# The net spin moment per atom, degree of spin polarisation near the Fermi level, density of states near the Fermi level and density of crystals that contain platinum

Calculations with LDA in Quantum ESPRESSO 7.5 give the net spin moment per atom, degree of spin polarisation near the Fermi level, density of states near the Fermi level and density of 7 crystals that contain platinum, collected in the table.

```
crystal      structure  net moment per atom (μB)  degree of spin polarisation (%)  DOS within 0.2 eV of the Fermi level (states/eV per atom)  density (g/cm³)
Ni6Pt             C2/m                       0.6                            73.82                                                        1.6             12.0
Fe4CoNiPt2         R3m                       1.8                            67.25                                                        1.0             12.7
Fe2NiPt           Pmmm                       1.6                            26.69                                                        0.7             12.9
Co3Ni3Pt2        P-4m2                       1.0                            59.48                                                        1.2             13.6
FePt         CsCl type                       1.7                            82.33                                                        1.5             15.7
NiPt           WC type                       0.5                            73.64                                                        1.7             16.6
MnPt3       Cu3Au type                       1.0                            36.47                                                        0.9             18.8
```

At the extremes of density of states near the Fermi level lie NiPt, with 1.7 states/eV per atom, and Fe2NiPt, with 0.7 states/eV per atom. A higher density of states near the Fermi level mostly goes with a higher degree of spin polarisation near the Fermi level. Compared with FePt, NiPt has a higher density of states near the Fermi level, 1.7 states/eV per atom against 1.5 states/eV per atom, and nevertheless a lower degree of spin polarisation near the Fermi level, 73.64 % against 82.33 %.